### Crystals that contain niobium compared by densities of states near the Fermi level

We calculated the densities of states near the Fermi level of 6 crystals that contain niobium with LDA, using SIESTA, and list them in the table. Before these calculations, the structures were relaxed with r2SCAN, which is not the method used for the values themselves. Unlike the other columns, the mean atomic mass is not calculated but taken from the chemical formula.

```
crystal              DOS within 0.2 eV of the Fermi level (states/eV per atom)  mean atomic mass (u)
Ba2TiNbO6 (P4/mmm)                                                        0.20                  51.1
Ti3NbCN3 (P4mm)                                                           0.40                  36.3
Nb2CN (P4/nmm)                                                            0.42                  53.0
ZrNbIr2 (Amm2)                                                            0.67                 142.1
Ta2NbRu3 (P4/mmm)                                                         0.70                 126.3
HfNb2 (cubic Laves)                                                       1.91                 121.4
```

Among these crystals, Ba2TiNbO6 has the lowest density of states near the Fermi level, 0.20 states/eV per atom, and HfNb2 the highest, 1.91 states/eV per atom. The mean atomic mass and the density of states near the Fermi level largely go together: a higher mean atomic mass usually comes with a higher density of states near the Fermi level. ZrNbIr2 and HfNb2 provide a counterexample. The mean atomic mass of ZrNbIr2 is higher (142.1 u against 121.4 u), but the density of states near the Fermi level of ZrNbIr2 is lower (0.67 states/eV per atom against 1.91 states/eV per atom).